The table lists surface energy, minimum direct gap and ionisation energy for 6 films with (101) faces. All values were calculated with PBE in CP2K.

```
crystal       crystal structure    film  surface energy (J/m²)  minimum direct gap (eV)  ionisation energy (eV)
KInTe2(101)              I4/mcm  11.4 Å                   0.30                      1.4                     4.8
Li4WO4(101)                I4/m   5.9 Å                   0.46                      1.4                     3.6
Bi2SeO2(101)             I4/mmm   3.7 Å                   0.35                      1.8                     5.3
TiO2(101)                rutile  12.5 Å                   0.98                      1.9                     6.6
HfO2(101)              P4_2/nmc   8.8 Å                   1.17                      4.5                     7.0
CO2(101)               P4_12_12   9.9 Å                  -0.37                      4.7                     9.5
```

There is a tendency here. Crystals with a higher ionisation energy mostly show a larger minimum direct gap too.